The Poisson's ratio, minimum optical phonon frequency and Young's modulus of crystals of space group Pmmm

Calculations with PET-OMat-S, performed in UPET, provide the Poisson's ratio, minimum optical phonon frequency and Young's modulus of 18 crystals of space group Pmmm, which are shown in the table.

```
crystal,Poisson's ratio,min. optical phonon at Γ (cm⁻¹),Young's modulus (GPa)
NbCoNiIr,0.272,143.13,319.82
NiRu3,0.265,135.78,381.85
Mn2FePt,0.192,135.26,312.49
Fe2CoPt,0.364,122.49,151.12
Co3Pd,0.288,116.17,213.99
MnNi2Pt,0.300,108.24,196.01
TiTaCu2,0.371,101.53,108.55
FeCoPt2,-0.098,96.03,235.95
FeNiPt2,0.252,90.41,286.08
AlCuIr,0.328,83.49,151.81
Ta2AlCu,0.349,66.77,147.59
Ti2HgSn,0.341,65.92,95.91
Mn2HgSn,0.290,49.48,65.61
InCuAu2,0.412,33.35,55.13
NbCr3C4,0.252,-78.89,336.86
TiV3O8,0.297,-92.27,272.88
ErHfC4,0.307,-132.16,192.55
Rb3NaH4,0.270,-243.27,17.97
```

A higher Poisson's ratio usually goes together with a lower Young's modulus in this table. The comparison of AlCuIr with Rb3NaH4 runs against this pattern. Although AlCuIr has a higher Poisson's ratio (0.328 versus 0.270), its Young's modulus of 151.81 GPa is higher than that of Rb3NaH4 (17.97 GPa). Another case that runs against the tendency involves NbCoNiIr and FeCoPt2. The Poisson's ratio is higher for NbCoNiIr, at 0.272, than for FeCoPt2, at -0.098, whereas the Young's modulus is higher for NbCoNiIr (319.82 GPa) than for FeCoPt2 (235.95 GPa). The mean Poisson's ratio is 0.177 among the 4 crystals that contain iron and 0.310 among those that do not. In this set, InCuAu2 stands at the top in Poisson's ratio, with 0.412, and FeCoPt2 at the bottom, with -0.098. Although Co3Pd and Mn2HgSn are almost equal in Poisson's ratio, at 0.288 and 0.290, their Young's modulus differs markedly: 213.99 GPa against 65.61 GPa. By convention, the table gives imaginary phonon frequencies as negative values. When a structure has an imaginary frequency, it is not stable in that form.